### Calculated mean nearest-neighbour distance and density for crystals that contain tellurium

For 9 crystals that contain tellurium we computed the mean nearest-neighbour distance and density with PET-OMAD-S in UPET, and the results are collected in the table. We list the mean atomic mass as well, but it is fixed by the formula and not computed in these runs.

| crystal | structure | mean atomic mass (u) | mean nearest-neighbour distance (Å) | density (g/cm³) |
|---|---|---|---|---|
| WTeO6 | Fm-3m | 51 | 1.8979 | 5.983 |
| W2TeO9 | P4/mmm | 53 | 1.9056 | 6.247 |
| NaLiTeSe | P3m1 | 59 | 2.8091 | 3.951 |
| Al2Cu2TeSe3 | C2 | 68 | 2.4183 | 5.008 |
| Zn2HgTeS2 | P3m1 | 87 | 2.4277 | 6.133 |
| NaSbTe2 | P3m1 | 100 | 2.8884 | 4.361 |
| MgCd4Te3Se2 | I-4m2 | 101 | 2.7107 | 5.392 |
| Pb2TeS | P-4m2 | 144 | 2.8890 | 5.989 |
| ZnHg5Te6 | P1 | 153 | 2.7069 | 8.682 |

A higher mean atomic mass is usually found in the crystals with a larger mean nearest-neighbour distance, although not in every case. The tendency does not hold for NaSbTe2 and ZnHg5Te6. The mean nearest-neighbour distance of NaSbTe2 is larger, 2.8884 Å compared with 2.7069 Å, but its mean atomic mass, 100 u, is lower than that of ZnHg5Te6, 153 u.